Using SevenNet 0.13.0 and SevenNet-l3i5+D3(BJ), the density, formation energy and volume per atom were calculated for 9 crystals of space group I-4m2, as listed in the table below.

```
crystal     density (g/cm³)  formation energy (eV/atom)  volume per atom (Å³)
Zr2SiGeO8             4.910                      -2.854                11.588
NbInSiGeO8            5.353                      -2.143                11.282
NbInSi2O8             5.005                      -2.441                10.836
Ti2SiGeO8             4.387                      -2.542                10.233
ZrHfSi2O8             5.716                      -3.210                10.988
Sc2AsPO8              4.002                      -2.628                11.197
HfTiSi2O8             5.495                      -3.042                10.338
Hf2SiGeO8             7.203                      -2.959                11.252
La2H2C                3.691                      -0.137                26.261
```

- The formation energy ranges from -3.210 eV/atom for ZrHfSi2O8 up to -0.137 eV/atom for La2H2C.
- Crystals with a higher formation energy mostly have a lower density.
- NbInSiGeO8 does not fit this tendency. Its formation energy is higher than that of Sc2AsPO8 (-2.143 eV/atom against -2.628 eV/atom), yet its density is higher (5.353 g/cm³ against 4.002 g/cm³).
- In the series Ti2SiGeO8 -2.542 eV/atom, Zr2SiGeO8 -2.854 eV/atom, Hf2SiGeO8 -2.959 eV/atom, only one element changes, moving down its group, and the formation energy goes down at every step.